**Calculated bulk modulus and shear modulus for crystals that contain arsenic**

Bulk modulus and shear modulus were calculated for 19 crystals that contain arsenic with GFN1-xTB in tblite 0.8.0 and are collected below. Mean atomic mass is not a calculated result. It follows from the formula.

| crystal | structure | mean atomic mass (u) | bulk modulus (GPa) | shear modulus (GPa) |
|---|---|---|---|---|
| AlGa4SbAs4 | R3m | 72.7 | 57.0 | 25 |
| In6SbAsP4 | C2 | 84.1 | 58.3 | 17 |
| Ga4SbAs2P | Cm | 72.7 | 59.2 | 29 |
| In7As3P4 | Cm | 82.3 | 60.9 | 20 |
| Ga4SbAsP2 | Amm2 | 67.2 | 62.5 | 31 |
| Ga2AsP | Cm | 61.3 | 62.8 | 33 |
| Al5Ga3As7P | Cm | 56.2 | 63.7 | 30 |
| In5AsP4 | Imm2 | 77.3 | 64.5 | 23 |
| Al3GaAs3P | R3m | 50.8 | 65.0 | 31 |
| Ga4In2As3P3 | Cm | 68.9 | 66.7 | 31 |
| Al4GaIn3As2P6 | Cm | 53.6 | 68.4 | 27 |
| Al5GaAs2P4 | Pm | 39.9 | 69.1 | 35 |
| Al3AsP2 | Cmc2_1 | 36.3 | 69.3 | 35 |
| Ga2In2AsP3 | Cmm2 | 67.1 | 69.5 | 28 |
| Al6SbAs3P2 | P31m | 47.5 | 70.0 | 30 |
| AlGa3In2AsP5 | P1 | 58.0 | 70.2 | 33 |
| Al6GaBAs8 | P3m1 | 52.6 | 73.1 | 28 |
| Al2AsP | Pmmn | 40.0 | 88.2 | 39 |
| B4SbAs2P | R3m | 43.2 | 149.8 | 115 |

B4SbAs2P has the highest bulk modulus in the table, 149.8 GPa. AlGa4SbAs4 has the lowest, 57.0 GPa. Crystals with a higher bulk modulus mostly have a lower mean atomic mass. Exception: Ga2In2AsP3 has the higher bulk modulus (69.5 GPa vs 65.0 GPa for Al3GaAs3P), but its mean atomic mass is higher (67.1 u vs 50.8 u). Pair Al3AsP2/AlGa3In2AsP5. Bulk modulus: 69.3 GPa/70.2 GPa, nearly equal. Mean atomic mass: 36.3 u/58.0 u, clearly apart.